Here I collect 7 crystals of four elements and give their shear modulus and volume per atom, each calculated with PET-OMat-S using UPET.

| crystal | structure | shear modulus (GPa) | volume per atom (Å³) |
|---|---|---|---|
| Ir2RuWO8 | P2/m | 96.6 | 11.17 |
| Co3Ni2CuRh2 | Fmm2 | 79.8 | 11.97 |
| YAl2GaN4 | Cm | 61.4 | 12.77 |
| CoNi3PdPt3 | Pmm2 | 81.6 | 13.35 |
| NiPt2RuGe4 | Pm | 52.2 | 15.74 |
| Na4PdPtAs4 | C2/m | 12.3 | 22.95 |
| ZnCdHgS3 | Cm | 21.4 | 24.24 |

Of all the crystals here, ZnCdHgS3 has the largest volume per atom (24.24 Å³), while Ir2RuWO8 has the smallest (11.17 Å³). On the whole, the volume per atom is smaller where the shear modulus is higher, though not in every case. CoNi3PdPt3 and Co3Ni2CuRh2 go against this: with 81.6 GPa against 79.8 GPa, CoNi3PdPt3 has the higher shear modulus, while its volume per atom (13.35 Å³) is larger than that of Co3Ni2CuRh2 (11.97 Å³).